For 8 crystals that contain molybdenum, the formation energy and maximum atomic spin moment below were calculated with PBE using GPAW.

| crystal | structure | formation energy (eV/atom) | max. spin moment of an atom (μB) |
|---|---|---|---|
| VCo4Mo3Si4 | P-43m | -0.30 | 0.478 |
| Nb3Co8Mo | P-4m2 | -0.12 | 0.489 |
| TiCo4Mo | P-6m2 | -0.13 | 1.058 |
| TaAl4Co2Mo | Pmm2 | -0.14 | 1.099 |
| HfV2MoO8 | Cmmm | -2.43 | 1.345 |
| CrNi6Mo | Pmm2 | -0.05 | 1.616 |
| CrMoSe6 | Fm-3m | 0.18 | 1.911 |
| MnMoCS | P-6m2 | -0.15 | 2.280 |

CrMoSe6 has the highest formation energy in the table (0.18 eV/atom), HfV2MoO8 the lowest formation energy (-2.43 eV/atom). The maximum atomic spin moment and the formation energy show no clear relation in this table.